**Crystals that contain tin: band gaps**

The band gaps tabulated here were calculated for 10 crystals that contain tin. The calculations used PBE0 and were run in VASP 6.6.1. Note on method: the structures were relaxed with LDA ahead of, and independently of, the calculations reported here. The mean atomic mass is not a calculated result but follows directly from the chemical formula.

| crystal | band gap (eV) | mean atomic mass (u) |
|---|---|---|
| Ba6SnPbO2 (P4/mmm) | 0.6 | 118.2 |
| GeSnTe2 (R3m) | 1.0 | 111.6 |
| NaSnP (P6_3mc) | 1.8 | 57.6 |
| SnO2 (I4_1/amd) | 4.2 | 50.2 |
| HfSiSnO6 (P2) | 6.1 | 46.8 |
| ZrHf2Si2SnO12 (C2) | 6.4 | 45.3 |
| Si14SnPb (P-42m) | 1.1 | 44.9 |
| TiMn2SnO6 (R3) | 3.0 | 37.2 |
| Si14GeSn (P-42m) | 1.5 | 36.5 |
| Si14SnC (P-42m) | 1.4 | 32.7 |

There is no evident trend linking the band gap to the mean atomic mass across these entries. The 5 crystals that contain oxygen have a mean band gap of 4.1 eV, against 1.4 eV for the rest. At 6.4 eV, the band gap of ZrHf2Si2SnO12 exceeds that of every other entry, and at 0.6 eV, the band gap of Ba6SnPbO2 is below all the rest. Although the mean atomic mass of ZrHf2Si2SnO12 (45.3 u) is close to that of Si14SnPb (44.9 u), their band gaps differ markedly: 6.4 eV against 1.1 eV.